# Results for crystals that contain mercury: Poisson's ratio, Debye temperature and mean nearest-neighbour distance

We consider 10 crystals that contain mercury. Their Poisson's ratio, Debye temperature and mean nearest-neighbour distance were computed in UPET at the PET-OMat-S level and are listed below. The column for mean atomic mass is taken from the formula alone, not from the calculations.

| crystal | structure | Poisson's ratio | mean atomic mass (u) | elastic Debye temperature (K) | mean nearest-neighbour distance (Å) |
|---|---|---|---|---|---|
| Hg3PbTe4 | Pm-3m | 0.3472 | 165 | 134.90 | 3.14 |
| K3Zn2HgSb3 | R32 | 0.2439 | 90 | 181.97 | 3.03 |
| Cd2Hg2Te3Se | P3m1 | 0.3347 | 136 | 145.18 | 2.81 |
| Cd2HgTe2S | P3m1 | 0.3345 | 119 | 159.73 | 2.72 |
| Zn2HgTe3 | I-4m2 | 0.2960 | 119 | 180.59 | 2.72 |
| CdHg5S6 | P31m | 0.3555 | 109 | 173.18 | 2.59 |
| CdHg2S3 | Imm2 | 0.3451 | 102 | 185.20 | 2.58 |
| ZnCd2Hg3Te3S3 | Cm | 0.3346 | 114 | 166.43 | 2.57 |
| Zn3Hg3TeSe3S2 | P31m | 0.3209 | 102 | 195.72 | 2.50 |
| ZnCd2HgS4 | Pm | 0.3352 | 77 | 226.58 | 2.47 |

Crystals with a higher mean atomic mass tend to have a lower Debye temperature. The rule is not strict. Not every pair follows this. Zn2HgTe3 has a mean atomic mass of 119 u, and ZnCd2Hg3Te3S3 one of 114 u. The Debye temperature of Zn2HgTe3 is higher, however, at 180.59 K compared with 166.43 K. Among these crystals, the Debye temperature of ZnCd2HgS4 is highest, namely 226.58 K. That of Hg3PbTe4 is lowest, namely 134.90 K. Of the crystals listed, 5 contain zinc. Their mean Debye temperature is 190.26 K. The mean for the remainder is 159.64 K.

The results say nothing about whether every crystal here can be made. Several may exist only on paper.